We calculated the mean nearest-neighbour distance and Fermi velocity of 7 crystals that contain copper with PBEsol, running the calculations in GPAW. The table gathers the results. Unlike the other values, the mean atomic mass is simply worked out from the formula of each crystal.

```
crystal,mean nearest-neighbour distance (Å),mean atomic mass (u),mean Fermi velocity (×10⁵ m/s)
CuRuW2 (I4/mmm),2.681,133.07,3.39
CuPt (CsCl type),2.582,129.31,3.06
NiCuPt (half-Heusler),2.406,105.77,1.65
CuRh2Sn (Heusler),2.660,97.02,5.20
CuPtS2 (P-3m1),2.490,80.69,5.32
CuSe (zinc blende),2.343,71.26,5.46
BeCuS2 (P-4m2),2.130,34.17,3.07
```

Sort the rows by mean nearest-neighbour distance and the mean atomic mass mostly climbs along with it, so a larger mean nearest-neighbour distance usually means a higher mean atomic mass. CuRh2Sn and CuPt run against this tendency. CuRh2Sn has the larger mean nearest-neighbour distance of the two (2.660 Å and 2.582 Å), while its mean atomic mass is lower (97.02 u and 129.31 u). Start by finding the ends of the range. CuRuW2 has the largest mean nearest-neighbour distance in the table, 2.681 Å, and BeCuS2 has the smallest mean nearest-neighbour distance, 2.130 Å.